# Volume per atom and density of crystals of the CsCl type

Here we have calculated the volume per atom and density for 10 crystals of the CsCl type, using BLYP as the method and the unnamed code as the program, and collected the results in a table. The values of mean atomic mass are not outcomes of the calculations but follow from the formula of each crystal.

```json
[
  {"crystal": "OsSi", "mean atomic mass (u)": 109, "volume per atom (Å³)": 13.55, "density (g/cm³)": 13.38},
  {"crystal": "AlIr", "mean atomic mass (u)": 110, "volume per atom (Å³)": 14.20, "density (g/cm³)": 12.82},
  {"crystal": "TiPd", "mean atomic mass (u)": 77, "volume per atom (Å³)": 16.71, "density (g/cm³)": 7.67},
  {"crystal": "YRh", "mean atomic mass (u)": 96, "volume per atom (Å³)": 21.17, "density (g/cm³)": 7.52},
  {"crystal": "TiCo", "mean atomic mass (u)": 53, "volume per atom (Å³)": 13.71, "density (g/cm³)": 6.47},
  {"crystal": "TiNi", "mean atomic mass (u)": 53, "volume per atom (Å³)": 14.10, "density (g/cm³)": 6.28},
  {"crystal": "RbBr", "mean atomic mass (u)": 83, "volume per atom (Å³)": 39.53, "density (g/cm³)": 3.47},
  {"crystal": "ScAl", "mean atomic mass (u)": 36, "volume per atom (Å³)": 19.87, "density (g/cm³)": 3.01},
  {"crystal": "KBr", "mean atomic mass (u)": 60, "volume per atom (Å³)": 34.86, "density (g/cm³)": 2.83},
  {"crystal": "NaCl", "mean atomic mass (u)": 29, "volume per atom (Å³)": 22.46, "density (g/cm³)": 2.16}
]
```

As a rule of thumb for this table, a higher density mostly comes with a smaller volume per atom, even if not every pair of crystals follows it. The comparison of AlIr with TiCo goes against the trend. Although AlIr has the higher density of the two, 12.82 g/cm³ rather than 6.47 g/cm³, its volume per atom is larger: 14.20 Å³ against 13.71 Å³. The atoms of AlIr take up more room than those of TiCo, yet AlIr is denser. The explanation lies in the mass: on average an atom of AlIr weighs 110 u, while for TiCo the figure is 53 u, and since density is mean atomic mass over volume per atom, the heavier atoms win. If we sort the table by volume per atom, RbBr comes out on top with 39.53 Å³, and OsSi sits at the bottom with 13.55 Å³.